We calculated the volume per atom and net spin moment per atom outside the frozen 4f shells of 14 crystals that contain samarium. The method was PBE. The program was VASP. The results are collected in the table below. The column with the mean atomic mass needs no calculation. You can get it from the formula alone.

```
crystal                volume per atom (Å³)  mean atomic mass (u)  net moment per atom, without frozen 4f (μB)
SmMn12C6 (R-3m)                        9.91                 46.40                                         0.52
SmCo9Si4 (I4/mcm)                     12.18                 56.65                                         0.35
SmCo9Ge4 (I4/mcm)                     13.07                 69.38                                         0.49
SmZn2Fe9 (P6_3/mmc)                   13.67                 65.31                                         1.54
Sm2TbZn3Ni12 (P6/mmm)                 14.26                 75.56                                         0.00
Sm2Mn3Cu9P7 (Pm)                      14.36                 59.73                                         0.21
La2SmCo11 (Immm)                      16.25                 76.89                                         1.03
SmFeRe3Ge2 (Pnnm)                     16.80                130.01                                         0.13
SmAl3Fe2 (Pbcm)                       16.81                 57.17                                         0.26
Sm2TlCo12Sn11 (P-6m2)                 16.87                 96.85                                         0.00
Sm2Cr2Al16Pt7 (Immm)                  17.09                 81.55                                         0.20
SmCrS3 (Pnma)                         18.61                 59.71                                         0.00
Sm11In9Ni4 (Cmmm)                     25.12                121.75                                         0.00
Sm6InCo2 (Immm)                       26.73                126.09                                         0.00
```

There is a tendency in the table. Crystals with a larger net spin moment per atom outside the frozen 4f shells generally show a smaller volume per atom. It holds for most crystals, but not necessarily for all. Take SmAl3Fe2 and Sm2TbZn3Ni12 as a counterexample. Their net spin moment per atom outside the frozen 4f shells values are 0.26 μB and 0.00 μB. Their volume per atom values are 16.81 Å³ and 14.26 Å³. So SmAl3Fe2 has the larger net spin moment per atom outside the frozen 4f shells, but its volume per atom is larger.